The mean nearest-neighbour distance and electron affinity reported here for 11 films with (110) faces that contain arsenic are calculated values. I obtained them with PBEsol, as implemented in the unnamed code, and list them in the table.

| crystal | crystal structure | film | mean nearest-neighbour distance (Å) | electron affinity (eV) |
|---|---|---|---|---|
| In2AsN(110) | – | 9 Å, N at the surface | 2.290 | 4.699 |
| Cd2Ge2As3P(110) | – | 8 Å, P at the surface | 2.417 | 4.491 |
| Be5Sn5Sb6As4(110) | – | 11 Å, As at the surface | 2.437 | 4.685 |
| Al7Sb2As5(110) | – | 14 Å, Sb at the surface | 2.463 | 4.528 |
| CdGeAs2(110) | I-42d | 16.8 Å | 2.473 | 4.425 |
| Ga3Sb2As(110) | Cmc2_1 | 8.3 Å | 2.494 | 3.805 |
| AlGaInAs3(110) | C222_1 | 11.0 Å | 2.532 | 4.230 |
| In2AsP(110) | – | 9 Å, P at the surface | 2.563 | 4.242 |
| InAs(110) | zinc blende | 12.9 Å | 2.621 | 4.314 |
| In5Sb2As3(110) | – | 11 Å, Sb at the surface | 2.642 | 4.083 |
| In2SbAs(110) | – | 9 Å, Sb at the surface | 2.650 | 3.852 |

At 4.699 eV, the electron affinity of In2AsN(110) is the largest in the table. The smallest electron affinity, 3.805 eV, belongs to Ga3Sb2As(110). Crystals with a larger mean nearest-neighbour distance tend to have a smaller electron affinity, although the trend is not strict. The trend breaks down for InAs(110) relative to Ga3Sb2As(110). Its mean nearest-neighbour distance is larger, at 2.621 Å against 2.494 Å, but its electron affinity is larger, at 4.314 eV against 3.805 eV.